Computed elastic constant C44, isotopically pure lattice thermal conductivity at 300 K and elastic constant C12 of crystals that contain aluminium

The following table gives calculated elastic constant C44, isotopically pure lattice thermal conductivity at 300 K and elastic constant C12 for 8 crystals that contain aluminium. The calculations used PBEsol as implemented in the unnamed code.

| crystal | C44 (GPa) | lattice thermal conductivity at 300 K, single isotopes (W/(m K)) | C12 (GPa) |
|---|---|---|---|
| AlGaSbP (P3m1) | 29 | 26.2 | 43.93 |
| Al6SbAs3P2 (P3m1) | 30 | 24.3 | 49.51 |
| Al4CdAs4S (R3m) | 29 | 16.5 | 45.71 |
| Al3In2As2P3 (R3m) | 32 | 18.7 | 47.52 |
| Al3GaIn2Sb6 (P3m1) | 20 | 9.9 | 34.90 |
| AlGa4N5 (R3m) | 93 | 135.5 | 118.34 |
| AlGaSbAs (P3m1) | 27 | 16.0 | 40.56 |
| Al4GaN5 (I-4) | 172 | 97.8 | 116.41 |

In most pairs of crystals, the one whose elastic constant C44 is higher also has the higher elastic constant C12. Al3In2As2P3 has a higher elastic constant C44 than Al6SbAs3P2 (32 GPa against 30 GPa), yet its elastic constant C12 is lower, at 47.52 GPa against 49.51 GPa. A mean elastic constant C12 of 42.23 GPa applies to the 4 crystals that contain antimony, while the rest average 82.00 GPa. AlGa4N5 shows the highest elastic constant C12 in the table (118.34 GPa), while Al3GaIn2Sb6 shows the lowest elastic constant C12 (34.90 GPa).